Density and volume per atom of crystals of space group P-31m that contain oxygen

Below are 6 crystals of space group P-31m that contain oxygen. For each, the table gives density and volume per atom, calculated with PBE in VASP 6.6.1.

```
crystal    density (g/cm³)  volume per atom (Å³)
Al6O                   2.8                 14.85
Ti6O                   4.7                 15.36
BaCaSn4O8              5.6                 16.39
In6O                   6.7                 25.10
Bi6O                  10.8                 27.89
Hf2O                  13.4                 15.40
```

Crystals with a higher density mostly have a larger volume per atom as well. The trend is not strict. Hf2O goes against this. Its density is higher than that of In6O, 13.4 g/cm³ against 6.7 g/cm³. Yet its volume per atom is smaller: 15.40 Å³ against 25.10 Å³. To find the density, divide the mean atomic mass by the volume per atom. Taking mass in u and volume in Å³, a factor of 1.6605 converts the result to g/cm³. Compare the two ends. Hf2O shows the highest density, 13.4 g/cm³. Al6O shows the lowest density, 2.8 g/cm³.